**Computed values of Young's modulus, mean nearest-neighbour distance and longitudinal speed of sound for crystals of three elements**

The following table holds calculated Young's modulus, mean nearest-neighbour distance and longitudinal speed of sound for 13 crystals of three elements. The calculations used MACE-MPA-0 and were run in MACE.

```
crystal            Young's modulus (GPa)  mean nearest-neighbour distance (Å)  longitudinal speed of sound (km/s)
Hf2VN3 (I4/mmm)                    304.7                                 2.16                                 6.1
TiNb3N4 (Pm-3m)                    238.1                                 2.20                                 7.5
YNbO4 (P2_1/c)                     200.8                                 2.04                                 7.4
FeCo2Pt (Pmm2)                     182.1                                 2.54                                 4.8
ScIn3O6 (Pc)                       181.9                                 2.14                                 6.3
LiCrRu2 (Heusler)                  180.2                                 2.52                                 5.4
WSnO5 (C2)                         166.0                                 1.93                                 5.3
Mn2FeNi (P4/mmm)                   164.9                                 2.49                                 5.3
PdPt3Si8 (C2/m)                    159.7                                 2.40                                 5.6
Fe2NiCu (P3m1)                     128.2                                 2.53                                 5.0
TlCuS2 (P-4m2)                      47.0                                 2.40                                 3.5
Li2MgHg (P4/mmm)                    36.1                                 2.96                                 3.0
Cd6TeSe5 (Cm)                       35.6                                 2.71                                 3.3
```

Crystals with a higher longitudinal speed of sound tend to have a smaller mean nearest-neighbour distance, though not without exception. The tendency does not hold for TiNb3N4 and WSnO5. Although TiNb3N4 has a higher longitudinal speed of sound (7.5 km/s, compared with 5.3 km/s), its mean nearest-neighbour distance is larger: 2.20 Å against 1.93 Å. LiCrRu2 and WSnO5 have nearly the same longitudinal speed of sound, 5.4 km/s and 5.3 km/s, but clearly different mean nearest-neighbour distance: 2.52 Å against 1.93 Å.